The band gaps of the 7 crystals of space group P-31m in the following table are calculated values, obtained with HSE06 as implemented in VASP. Each structure entered these calculations after a prior relaxation with r2SCAN+rVV10. Unlike the other columns, the mean atomic mass is derived from the formula rather than calculated.

| crystal | mean atomic mass (u) | band gap (eV) |
|---|---|---|
| TiMo2S6 | 48.0 | 0.000 |
| TiSn2S6 | 53.1 | 0.951 |
| Hf2TiS6 | 66.4 | 1.377 |
| AlGeTe3 | 96.5 | 1.655 |
| GaGeTe3 | 105.0 | 0.605 |
| InGeTe3 | 114.0 | 1.064 |
| TlGeTe3 | 132.0 | 0.000 |

No evident connection between the mean atomic mass and the band gap emerges from these data. The band gap varies without a consistent direction in the series AlGeTe3 1.655 eV, GaGeTe3 0.605 eV, InGeTe3 1.064 eV, TlGeTe3 0.000 eV.